## Calculated distance to the site's neighbours, density of states near the Fermi level and substitution energy of point defects in crystals that contain oxygen

This table gives 6 point defects in crystals that contain oxygen and their distance to the site's neighbours, density of states near the Fermi level and substitution energy. All values come from r2SCAN calculations run in the unnamed code.

```
crystal    crystal structure                      defect  mean distance to neighbours (Å)  DOS within 0.4 eV of the Fermi level (states/eV per atom)  substitution energy (eV)
VO2                 P4_2/mnm  Fe-doped, cell of 24 atoms                           1.9882                                                        0.4                      3.33
IrO2                P4_2/mnm  Li-doped, cell of 24 atoms                           2.0102                                                        0.5                     -1.07
NbO                    Pm-3m   F-doped, cell of 24 atoms                           2.2190                                                        0.4                      1.75
Zr4O                     R-3   C-doped, cell of 30 atoms                           2.2712                                                        0.6                      4.04
ZnCdO2                  R-3m  Au-doped, cell of 28 atoms                           2.3818                                                        0.1                      3.70
Ba2ZrRuO6             P4/mmm  Cs-doped, cell of 40 atoms                           3.0037                                                        0.2                      3.92
```

Among these crystals, the substitution energy is highest for C-doped Zr4O and lowest for Li-doped IrO2. The values are 4.04 eV and -1.07 eV. Most crystals with a larger distance to the site's neighbours also show a higher substitution energy. The tendency does not hold for Li-doped IrO2 and Fe-doped VO2. The distance to the site's neighbours of Li-doped IrO2 is larger: 2.0102 Å against 1.9882 Å. But its substitution energy is lower: -1.07 eV against 3.33 eV. The distance to the site's neighbours is almost equal for Fe-doped VO2 (1.9882 Å) and Li-doped IrO2 (2.0102 Å). The substitution energy is not: 3.33 eV against -1.07 eV.